Summary of volume per atom and density for crystals of space group Pm

The table below gives the calculated volume per atom and density of 11 crystals of space group Pm, obtained with PBE in VASP 6.6.1. Note on the columns: the mean atomic mass is taken from the formula, not calculated.

| crystal | volume per atom (Å³) | mean atomic mass (u) | density (g/cm³) |
|---|---|---|---|
| Si4GeC3 | 13.3 | 28 | 3.5 |
| Sc4AlGa3N8 | 12.9 | 33 | 4.2 |
| ZrTiH2 | 11.6 | 35 | 5.0 |
| Ni8Si7Ge | 12.4 | 46 | 6.2 |
| FeNi2OsB4 | 8.5 | 51 | 9.9 |
| Mg3In3SiGe | 23.5 | 65 | 4.6 |
| AlGaIn2As4 | 26.6 | 78 | 4.9 |
| ReMo3Sb2S4 | 19.3 | 85 | 7.3 |
| Sn4Pb2Se3S3 | 27.4 | 102 | 6.2 |
| Ga4In4Sb7As | 32.5 | 104 | 5.3 |
| Ge4BiSb3Te10 | 32.9 | 119 | 6.0 |

The volume per atom generally follows the mean atomic mass: where one is higher, the other is usually larger. The tendency does not hold for FeNi2OsB4 against Si4GeC3: the mean atomic mass is higher for FeNi2OsB4 (51 u against 28 u), whereas its volume per atom is smaller (8.5 Å³ against 13.3 Å³).